For 9 crystals of two elements, the table reports band gaps as obtained from calculations with LDA. These calculations were carried out in GPAW. Before these calculations, all structures had been relaxed with r2SCAN+D3(BJ). The mean atomic mass is not a calculated result. It follows directly from the chemical formula.

```
crystal	structure	band gap (eV)	mean atomic mass (u)
TaTe2	C2/m	0.0	145.38
ZrSe2	fluorite	0.0	83.06
VSe2	CdI2 type	0.0	69.63
As2Te3	Pnma	0.2	106.53
Te2C	Cmce	0.6	89.07
NbBr4	C2/m	0.7	82.50
TeI	Aea2	0.8	127.25
WSe2	R3m	1.0	113.93
BSe	R-3m	1.7	44.89
```

Knowing the mean atomic mass of a crystal in this table says little about its band gap. A similar mean atomic mass does not imply a similar band gap. ZrSe2 and NbBr4 have mean atomic masses of 83.06 u and 82.50 u but band gaps of 0.0 eV and 0.7 eV.

Band gaps calculated with LDA are usually smaller than measured ones.